Here are bulk modulus, formation energy and Young's modulus for 10 crystals that contain tellurium. Every value was calculated with PET-OMat-S, using UPET.

| crystal | bulk modulus (GPa) | formation energy (eV/atom) | Young's modulus (GPa) |
|---|---|---|---|
| NiPd5Te6 (P-3m1) | 90.2 | -0.3352 | 58.94 |
| Be3HgTe2S2 (P3m1) | 59.3 | -0.4098 | 78.08 |
| Mg2ZnTeSe2 (Immm) | 55.3 | -0.8017 | 81.78 |
| Hg2Sn2TeS3 (Pmmm) | 50.9 | -0.1771 | 51.57 |
| Cd12TeSe2S9 (P31m) | 49.4 | -0.6142 | 44.17 |
| MgZn3Te2SeS (Pm) | 47.1 | -0.6961 | 56.35 |
| Cd3Hg3TeS5 (P3m1) | 46.7 | -0.3325 | 41.51 |
| MgZn4Te4Se (Imm2) | 42.3 | -0.5836 | 51.00 |
| Zn2HgTe3 (P1) | 37.4 | -0.2440 | 45.90 |
| Li2CdGeTe4 (I-42m) | 26.1 | -0.5237 | 30.80 |

Of all entries, NiPd5Te6 shows the highest bulk modulus, 90.2 GPa, and Li2CdGeTe4 the lowest, 26.1 GPa. In general, a higher bulk modulus comes with a higher Young's modulus in this table.

Against the tendency, NiPd5Te6 and Mg2ZnTeSe2 stand the other way round in Young's modulus: NiPd5Te6 has the higher bulk modulus (90.2 GPa vs. 55.3 GPa), but a Young's modulus of 58.94 GPa, which is lower than 81.78 GPa. There is also a mismatch between Cd12TeSe2S9 and MgZn4Te4Se. With 49.4 GPa, Cd12TeSe2S9 has a higher bulk modulus than MgZn4Te4Se at 42.3 GPa, and still the Young's modulus of Cd12TeSe2S9, 44.17 GPa, is lower than the 51.00 GPa found for MgZn4Te4Se.